Crystals that contain caesium and their volume per atom, formation energy and maximum atomic spin moment

We calculated volume per atom, formation energy and maximum atomic spin moment for 13 crystals that contain caesium with PBE+U, using VASP 6.6.1, and put the results in the table below. The mean atomic mass follows directly from the chemical formula, so no calculation was needed for it.

\begin{tabular}{lrrrrr}
\hline
crystal & structure & volume per atom (Å³) & mean atomic mass (u) & formation energy (eV/atom) & max. spin moment of an atom (μB) \\
\hline
Cs6TiVO7 & Pc & 25.07 & 67.2 & -2.29 & 0.9 \\
Cs4Co2O5 & C2/c & 23.06 & 66.3 & -1.50 & 2.9 \\
Cs4Mn2O5 & Cm & 30.77 & 65.6 & -1.62 & 3.9 \\
Cs3Ni2O4 & F222 & 19.62 & 64.5 & -1.07 & 1.8 \\
Cs4V2O7 & P6\_3/mmc & 25.43 & 57.3 & -2.37 & 0.0 \\
CsRb3MnO4 & P-1 & 22.55 & 56.5 & -1.65 & 3.0 \\
Cs2NiAgF6 & R-3m & 17.87 & 54.6 & -2.35 & 1.8 \\
Cs4CdCo3F12 & C2 & 17.88 & 52.4 & -2.67 & 2.8 \\
Cs2V2O5F2 & C2/c & 22.84 & 44.2 & -2.61 & 0.0 \\
Cs2Fe4GeO9 & C2 & 20.99 & 44.1 & -1.77 & 4.2 \\
CsMnNiF6 & Imma & 16.12 & 40.1 & -2.76 & 3.9 \\
CsCrCoF7 & Cmcm & 15.88 & 37.7 & -2.63 & 2.8 \\
CsNiP3O9 & P-6c2 & 14.66 & 30.6 & -2.50 & 1.9 \\
\hline
\end{tabular}

There's a general trend here: the higher the mean atomic mass, the higher the formation energy, more or less. It doesn't hold for Cs6TiVO7 compared with Cs3Ni2O4. Its mean atomic mass is higher (67.2 u against 64.5 u), yet its formation energy, at -2.29 eV/atom, is lower than that of Cs3Ni2O4, at -1.07 eV/atom. The highest formation energy in the table belongs to Cs3Ni2O4, at -1.07 eV/atom, and the lowest to CsMnNiF6, at -2.76 eV/atom.